**Table of crystals that contain chlorine with their computed minimum optical phonon frequency, band gap, electronic permittivity and volume per atom**

For 10 crystals that contain chlorine we calculated the minimum optical phonon frequency, band gap, electronic permittivity and volume per atom with PBE+D3(BJ) in VASP, and the table collects the results.

```
crystal    structure  min. optical phonon at Γ (cm⁻¹)  band gap (eV)  electronic relative permittivity  volume per atom (Å³)
GaSbI3Cl3         P3                            46.04          1.713                             5.218                32.985
InAgCl4         C2/m                            33.85          1.796                             3.605                25.094
Mg2CdCl6        C2/m                            49.30          4.173                             3.079                23.093
RbKCl2        P4/mmm                            47.21          5.042                             2.335                33.402
BaCl2           Pnma                            34.37          5.050                             3.268                29.422
SbCl3            R-3                            46.66          3.354                             3.537                32.143
BeCl2           Ibam                            69.09          6.544                             2.650                22.099
KNbCl6         F-43m                           -27.13          2.059                             3.371                29.495
TiPbCl6           R3                            33.84          2.006                             4.486                27.383
SrHCl         P4/nmm                           100.24          4.004                             3.584                19.163
```

The band gap and the electronic permittivity mostly pull in opposite directions here. Where the band gap is larger, the electronic permittivity is usually lower. SrHCl and KNbCl6 go against the trend. SrHCl has the larger band gap of the two (4.004 eV versus 2.059 eV), but its electronic permittivity of 3.584 is higher than the 3.371 we get for KNbCl6.

Band gaps calculated with PBE+D3(BJ) are usually smaller than measured ones. If a frequency in this table comes out below zero, read it as an imaginary frequency. It shows that the structure would not stay in this form.